Crystals of three elements and their density, net spin moment per atom and mean nearest-neighbour distance

Calculations with PBEsol in CP2K 2026.2 provide the density, net spin moment per atom and mean nearest-neighbour distance of 6 crystals of three elements, which are given in the table below. The mean atomic mass is not a result of the calculations. It follows directly from the chemical formula.

```
crystal  structure  density (g/cm³)  net moment per atom (μB)  mean nearest-neighbour distance (Å)  mean atomic mass (u)
Mg2VO3        C2/m              4.2                       0.0                                2.094                  24.6
LiCrS2        C2/m              3.4                       0.0                                2.433                  30.8
HfVF6        Fm-3m              4.4                       0.0                                1.988                  42.9
HfVSe4        Cmmm              6.5                       0.2                                2.512                  90.9
MnNi2Si    Heusler              7.4                       1.0                                2.442                  50.1
VCr2Te4       C2/m              6.6                       1.3                                2.724                  95.0
```

As the net spin moment per atom increases, the mean nearest-neighbour distance mostly increases too. Not every pair follows this pattern. For MnNi2Si the net spin moment per atom is 1.0 μB and for HfVSe4 it is 0.2 μB, so MnNi2Si has the larger net spin moment per atom, yet the mean nearest-neighbour distance of MnNi2Si, 2.442 Å, is smaller than the 2.512 Å of HfVSe4. The largest mean nearest-neighbour distance is found for VCr2Te4 and the smallest for HfVF6.